# Films that contain oxygen and their calculated mean nearest-neighbour distance, surface energy and ionisation energy

This table contains the mean nearest-neighbour distance, surface energy and ionisation energy of 11 films that contain oxygen. All values were obtained from calculations with PBEsol in GPAW.

| crystal | crystal structure | film | mean nearest-neighbour distance (Å) | surface energy (J/m²) | ionisation energy (eV) |
|---|---|---|---|---|---|
| MgZn3O4(010) | Amm2 | 11.7 Å | 1.91 | 2.831 | 6.0 |
| SiO2(001) | P4_12_12 | 8.8 Å | 1.60 | 2.031 | 8.1 |
| SiGeN2O(010) | Cc | 5.6 Å | 1.69 | 1.902 | 6.4 |
| ZrHfO4(110) | I4_1/a | 5.4 Å | 2.05 | 1.786 | 5.3 |
| Al4GeO8(001) | C2/m | 7.6 Å | 1.79 | 1.494 | 6.7 |
| TiO2(110) | I4_1/amd | 6.7 Å | 1.85 | 1.387 | 6.5 |
| LaYO3(11-20) | P3m1 | 5.7 Å | 2.19 | 1.272 | 3.9 |
| LaCuO2(11-20) | R-3m | 9.5 Å | 1.93 | 0.795 | 3.5 |
| V2O5(010) | Pmmn | 5.8 Å | 1.69 | 0.711 | 6.7 |
| Bi2SeO2(100) | I4/mmm | 7.7 Å | 2.31 | 0.566 | 4.9 |
| Sc2TeSeO(11-20) | R3m | 3.7 Å | 2.32 | 0.541 | 5.6 |

The highest ionisation energy in the table belongs to SiO2(001), at 8.1 eV, while the lowest is that of LaCuO2(11-20), at 3.5 eV. On the whole, the mean nearest-neighbour distance is smaller where the ionisation energy is higher. The tendency does not hold for Sc2TeSeO(11-20) and LaCuO2(11-20). The ionisation energy is 5.6 eV for Sc2TeSeO(11-20) and 3.5 eV for LaCuO2(11-20), but the mean nearest-neighbour distance of Sc2TeSeO(11-20), 2.32 Å, is larger than the 1.93 Å of LaCuO2(11-20).